For 8 crystals of two elements, the table gives the band gaps as calculated in PySCF 2.15.1 at the PBE+D3(BJ) level. The geometries used here come from earlier relaxations with r2SCAN. Unlike the other columns, the mean atomic mass is fixed by the formula alone. PBE+D3(BJ) usually gives band gaps that are smaller than the measured ones.

```
crystal    structure  band gap (eV)  mean atomic mass (u)
AlN         wurtzite           4.37                 20.49
KSb2            C2/m           0.15                 94.21
InN         wurtzite           0.00                 64.41
AlP         wurtzite           2.00                 28.98
InP         wurtzite           0.61                 72.90
Na3Sb       P6_3/mmc           0.47                 47.68
GaP         wurtzite           1.37                 50.35
AlAs     zinc blende           1.49                 50.95
```

The band gap ranges from 0.00 eV for InN to 4.37 eV for AlN. Compared pair by pair, the crystal whose mean atomic mass is higher usually has the smaller band gap.

AlAs and Na3Sb run counter to this tendency. The mean atomic mass of AlAs (50.95 u) exceeds that of Na3Sb (47.68 u), whereas the band gap of AlAs (1.49 eV) is larger than that of Na3Sb (0.47 eV). The 3 crystals that contain aluminium have a mean band gap of 2.62 eV, the others a mean of 0.52 eV. Down the group, the band gap falls without a break: AlP 2.00 eV, GaP 1.37 eV, InP 0.61 eV.